## Young's modulus, elastic constant C44 and c-axis lattice thermal conductivity at 300 K for crystals of space group P6_3/mmc

For 6 crystals of space group P6_3/mmc, the table gives the Young's modulus, elastic constant C44 and c-axis lattice thermal conductivity at 300 K, as calculated with PET-OMAD-S in UPET 0.3.1. The column of mean atomic mass is derived from the formula alone.

| crystal | Young's modulus (GPa) | C44 (GPa) | c-axis lattice thermal conductivity at 300 K (W/(m K)) | mean atomic mass (u) |
|---|---|---|---|---|
| GaAgO2 | 124.0 | 13.88 | 21 | 52 |
| AlAgO2 | 167.8 | 20.00 | 33 | 42 |
| YAgO2 | 119.3 | 25.64 | 15 | 57 |
| AlCuO2 | 201.2 | 33.36 | 47 | 31 |
| YCuO2 | 143.6 | 37.27 | 25 | 46 |
| C | 1066.8 | 433.81 | 1490 | 12 |

Range of the c-axis lattice thermal conductivity at 300 K: from 15 W/(m K) for YAgO2 to 1490 W/(m K) for C. C-axis lattice thermal conductivity at 300 K and mean atomic mass put the crystals in opposite orders throughout. For the 3 crystals that contain silver, the c-axis lattice thermal conductivity at 300 K averages 23 W/(m K). For the remaining crystals it averages 521 W/(m K).